Results for crystals that contain arsenic, mean nearest-neighbour distances

With PBE in VASP, the mean nearest-neighbour distances were calculated for 18 crystals that contain arsenic. The results are listed in the table. The column of mean atomic mass comes from the formula, not from the calculations.

| crystal | structure | mean atomic mass (u) | mean nearest-neighbour distance (Å) |
|---|---|---|---|
| Ga4In2As3N3 | Cm | 64.61 | 2.158 |
| Al3As2N | P3m1 | 40.80 | 2.193 |
| InBAs2 | P3m1 | 68.87 | 2.296 |
| Ga2AsP | P2/m | 61.34 | 2.389 |
| Si3As4 | P6_3/m | 54.85 | 2.407 |
| Al2GaInAs2P2 | R3m | 56.29 | 2.431 |
| GaAl3As4 | P-4m2 | 56.29 | 2.483 |
| VCrAs2 | P-3m1 | 63.20 | 2.520 |
| AlAg2Ir2As | P4mm | 117.01 | 2.525 |
| Ga5In3As8 | P3m1 | 80.78 | 2.535 |
| Ga4InSb2As3 | Cm | 86.20 | 2.547 |
| TaNbAsP | Pm | 94.94 | 2.558 |
| AlIn3As4 | Pmm2 | 83.89 | 2.581 |
| In4As3P | P-43m | 89.38 | 2.631 |
| In8As7P | Pm | 92.12 | 2.655 |
| Mg3Hg3As2P | P-6 | 95.06 | 2.800 |
| ErAs | rock salt | 121.09 | 2.915 |
| In2SbAs | C222 | 106.58 | 2.919 |

Of all entries, the mean nearest-neighbour distance of In2SbAs is largest (2.919 Å). That of Ga4In2As3N3 is smallest (2.158 Å). On the whole, the mean atomic mass is higher in crystals whose mean nearest-neighbour distance is larger. The trend is not without exceptions. Against this tendency, the mean atomic mass of In4As3P (89.38 u) is lower than that of AlAg2Ir2As (117.01 u), although In4As3P has a larger mean nearest-neighbour distance (2.631 Å against 2.525 Å). The same kind of deviation is also seen when Si3As4 is compared with Ga4In2As3N3. A larger mean nearest-neighbour distance is computed for Si3As4 (2.407 Å against 2.158 Å). Even so, a lower mean atomic mass is computed for Si3As4 (54.85 u) than for Ga4In2As3N3 (64.61 u). Compare AlAg2Ir2As and Ga5In3As8. Their mean nearest-neighbour distance is close (2.525 Å, 2.535 Å). Their mean atomic mass clearly differs (117.01 u, 80.78 u).